### Oxygen-doped crystals that contain carbon: distance to the site's neighbours, change in volume per atom and substitution energy

The table lists the distance to the site's neighbours, change in volume per atom and substitution energy of 12 oxygen-doped crystals that contain carbon, calculated with MACE-MPA-0 in MACE 0.3.16.

```
crystal,crystal structure,defect,mean distance to neighbours (Å),change in volume (%),substitution energy (eV)
C,I4_1/amd,"O-doped, −1% biaxial strain in the (001) plane, cell of 32 atoms",1.70,1.1,3.346
Nb2CN,Imm2,"O-doped, cell of 32 atoms",2.30,0.1,-1.241
Ti8CN3,P-4m2,"O-doped, cell of 24 atoms",2.10,-0.4,-1.479
Zr5HfCN5,P3m1,"O-doped, cell of 36 atoms",2.39,0.3,-1.625
Zr2HfCN2,P3m1,"O-doped, cell of 24 atoms",2.37,0.2,-1.635
Ti3CN2,P-3m1,"O-doped, cell of 24 atoms",2.21,0.7,-1.844
HfTa2C3,Immm,"O-doped, cell of 30 atoms",2.33,0.2,-2.467
NbC,rock salt,"O-doped, cell of 32 atoms",2.38,0.5,-2.488
Ge7C,P-43m,"O-doped, cell of 32 atoms",2.26,2.4,-3.127
Zr4Al2CN,P-3m1,"O-doped, cell of 32 atoms",2.32,-0.6,-3.167
HfC,rock salt,"O-doped, cell of 32 atoms",2.39,-0.4,-3.972
In4CN3,Pm-3m,"O-doped, cell of 32 atoms",2.41,0.6,-6.113
```

Sorting by change in volume per atom does not bring the distance to the site's neighbours into any recognisable order for this set. The change in volume per atom ranges from −0.6 % for O-doped Zr4Al2CN to 2.4 % for O-doped Ge7C.